Crystals that contain caesium and their calculated formation energy and net spin moment per atom

PBE+U calculations with VASP were performed for 10 crystals that contain caesium, and the resulting formation energy and net spin moment per atom are given in the table. The mean atomic mass column is determined by the formula of each crystal, not by the calculations.

```json
[
  {"crystal": "Cs2FeF4 (I4/mmm)", "formation energy (eV/atom)": -2.835, "net moment per atom (μB)": 0.00, "mean atomic mass (u)": 56.81},
  {"crystal": "CsRb2VF7 (P4/mbm)", "formation energy (eV/atom)": -3.134, "net moment per atom (μB)": 0.09, "mean atomic mass (u)": 44.34},
  {"crystal": "CsRb2CrF7 (P4/mbm)", "formation energy (eV/atom)": -2.970, "net moment per atom (μB)": 0.18, "mean atomic mass (u)": 44.44},
  {"crystal": "CsFeCoF6 (C2/c)", "formation energy (eV/atom)": -2.717, "net moment per atom (μB)": 0.00, "mean atomic mass (u)": 40.19},
  {"crystal": "CsCaVF7 (Cmcm)", "formation energy (eV/atom)": -3.430, "net moment per atom (μB)": 0.10, "mean atomic mass (u)": 35.69},
  {"crystal": "Cs2KCo2F7 (Fmmm)", "formation energy (eV/atom)": -2.700, "net moment per atom (μB)": 0.00, "mean atomic mass (u)": 46.31},
  {"crystal": "CsRbVF6 (Cmcm)", "formation energy (eV/atom)": -3.182, "net moment per atom (μB)": 0.11, "mean atomic mass (u)": 42.59},
  {"crystal": "Cs2Ni4O7 (P-31m)", "formation energy (eV/atom)": -0.942, "net moment per atom (μB)": 0.00, "mean atomic mass (u)": 47.12},
  {"crystal": "CsMnPdF5 (Imma)", "formation energy (eV/atom)": -2.503, "net moment per atom (μB)": 0.00, "mean atomic mass (u)": 48.66},
  {"crystal": "Cs2KMn3F9 (R3m)", "formation energy (eV/atom)": -2.985, "net moment per atom (μB)": 0.33, "mean atomic mass (u)": 42.71}
]
```

- A higher formation energy is generally accompanied by a smaller net spin moment per atom, although the trend is not strict.
- An exception is provided by Cs2KMn3F9 and CsCaVF7: Cs2KMn3F9 has the higher formation energy (-2.985 eV/atom against -3.430 eV/atom), yet its net spin moment per atom is larger (0.33 μB against 0.10 μB).
- CsRb2CrF7 and Cs2KMn3F9 have nearly the same formation energy (-2.970 eV/atom and -2.985 eV/atom) but clearly different net spin moments per atom (0.18 μB and 0.33 μB).